The table lists 6 crystals of space group P4/mmm that contain ruthenium together with their lattice parameter a and Fermi velocity. All values were calculated with PBE in ABINIT.

```
crystal  a (Å)  mean Fermi velocity (×10⁵ m/s)
RuMo      2.77                            5.87
RuW       2.79                            5.98
AlRu2W    3.00                            4.81
TiAlRu2   3.05                            3.79
TaRu      3.06                            4.87
TaCo2Ru   3.74                            3.11
```

- The largest lattice parameter a in the table belongs to TaCo2Ru, at 3.74 Å. The smallest belongs to RuMo, at 2.77 Å.
- A tendency appears when we sort by the lattice parameter a. As the lattice parameter a becomes larger, the Fermi velocity mostly becomes lower.
- An exception to the trend: RuW has a larger lattice parameter a than RuMo (2.79 Å against 2.77 Å), but a higher Fermi velocity (5.98 ×10⁵ m/s against 5.87 ×10⁵ m/s).